## Data on crystals that contain carbon: minimum direct gap, density and volume per atom

The table below lists the minimum direct gap, density and volume per atom of 8 crystals that contain carbon, calculated with rVV10 in the unnamed code. The mean atomic mass is not a result of the calculations but follows directly from the formula.

```
crystal        structure  minimum direct gap (eV)  density (g/cm³)  volume per atom (Å³)  mean atomic mass (u)
CI4                 C2/c                     0.84              4.6                  37.2                   104
HgH4C3I2N            P-1                     1.93              4.4                  17.6                    46
CBr4                C2/c                     2.41              3.9                  28.5                    66
PtH12C12N2Cl4        P-1                     0.95              2.4                  11.6                    17
CCl4                C2/c                     4.03              2.1                  23.8                    31
C8NCl4               P-1                     1.13              2.1                  15.6                    19
H3C8N2O2            P2_1                     1.35              1.7                  10.6                    11
H21C20               P-1                     1.63              1.2                   8.8                     6
```

At 4.03 eV, the minimum direct gap of CCl4 is the largest in the table, while CI4 has the smallest, 0.84 eV. Between minimum direct gap and density, the table shows no evident trend. A mean minimum direct gap of 1.34 eV holds for the 4 crystals that contain nitrogen, against 2.23 eV for all others.